The table holds calculated volume per atom and formation energy. It covers 13 crystals of space group Cmc2_1. The calculations used PBE in Quantum ESPRESSO. Unlike the other columns, the mean atomic mass follows from the formula.

| crystal | volume per atom (Å³) | formation energy (eV/atom) | mean atomic mass (u) |
|---|---|---|---|
| Cs2Se3 | 40.578 | −0.8469 | 100.55 |
| GeSnSe2 | 26.478 | −0.3191 | 87.32 |
| Zn2CdS3 | 21.921 | −0.7525 | 56.56 |
| LaTaO4 | 14.045 | −3.2315 | 63.98 |
| Si2As2O | 20.997 | −0.6768 | 44.40 |
| Al3AsN2 | 13.763 | −0.9116 | 30.65 |
| PdBi | 21.906 | −0.2898 | 157.70 |
| K2Se3 | 31.614 | −0.8074 | 63.02 |
| Si2N2O | 12.185 | −1.6348 | 20.04 |
| AlGa2N3 | 11.398 | −0.7660 | 34.74 |
| NbAlO4 | 12.308 | −2.6221 | 30.65 |
| ScTaO4 | 13.060 | −3.0692 | 48.32 |
| Si2P2O | 18.969 | −0.7954 | 26.82 |

As a rule, the mean atomic mass is higher where the volume per atom is larger. The rule is not strict. Not every pair fits. For K2Se3 the volume per atom is 31.614 Å³ and the mean atomic mass is 63.02 u. For PdBi they are 21.906 Å³ and 157.70 u. The mean atomic mass of K2Se3 is lower, although its volume per atom is larger.